# Crystals that contain aluminium compared by band gaps

For 7 crystals that contain aluminium, the band gaps were computed at the mTASK level with VASP 6.6.1. The table gives the results. All crystals entered the calculations in structures previously relaxed with r2SCAN. The mean atomic mass column is computed from the chemical formula alone.

| crystal | mean atomic mass (u) | band gap (eV) |
|---|---|---|
| NbAl3Mo4 (P4/mmm) | 69.7 | 0.0 |
| Al4InP4N (R3m) | 36.1 | 1.1 |
| Al3InSb4 (Pmm2) | 85.4 | 1.8 |
| Al3InAs4 (Pmm2) | 61.9 | 2.5 |
| Al3InP4 (Pmm2) | 40.0 | 2.7 |
| Al3InN4 (Pmm2) | 31.5 | 3.1 |
| AlN (wurtzite) | 20.5 | 6.1 |

AlN reaches the largest band gap in the table (6.1 eV), while NbAl3Mo4 has the smallest (0.0 eV). The table shows a tendency for the mean atomic mass to drop as the band gap rises. An exception appears between Al3InAs4 (band gap 2.5 eV, mean atomic mass 61.9 u) and Al4InP4N (band gap 1.1 eV, mean atomic mass 36.1 u). The band gap is larger for Al3InAs4, but its mean atomic mass is higher.